A table of effective electron mass and band gap for sheets that contain selenium

The table below gives the effective electron mass and band gap for 6 sheets that contain selenium. All numbers come from LDA calculations run in VASP. Before these calculations, all structures were relaxed with r2SCAN+D3(BJ).

```
crystal            form  electron mass (mₑ)  band gap (eV)
GaSe           4 layers                0.12           1.05
WSeS       single layer                0.33           1.70
WMoSeS3        2 layers                0.41           1.06
Sn2SeS3    single layer                0.35           0.86
Ga2TeSe    single layer                0.15           1.15
AgBiP2Se6      2 layers                0.18           1.30
```

The effective electron mass does not show a clear connection to the band gap here. The table spans values of the band gap from 0.86 eV to 1.70 eV. The top value is found for WSeS. The bottom value is found for Sn2SeS3.